## Table of crystals that contain selenium with band gap and effective hole mass

The following table holds band gap and effective hole mass of 6 crystals that contain selenium, as computed with LDA in GPAW 26.7.0. We take structures that were relaxed beforehand with PBE+D3(BJ), not with the method of these calculations.

```
crystal    structure  band gap (eV)  hole mass (mₑ)
W2TeSe3        P-6m2          0.423             1.0
Mo4TeSeS6         Pm          0.433             0.9
Mo2Se3S           Cm          0.661             0.8
Mo2TeSe3      Pmn2_1          0.668             1.0
Mo4SeS7           Cm          0.687             0.7
Al2TeSe           Cm          0.831             0.4
```

We see a general tendency for a larger effective hole mass to go with a smaller band gap. Mo2TeSe3 and Mo4TeSeS6 do not fit the tendency. With the larger effective hole mass (1.0 mₑ against 0.9 mₑ), Mo2TeSe3 still has the larger band gap (0.668 eV against 0.433 eV). Among these crystals, Al2TeSe shows the largest band gap (0.831 eV), while W2TeSe3 shows the smallest (0.423 eV).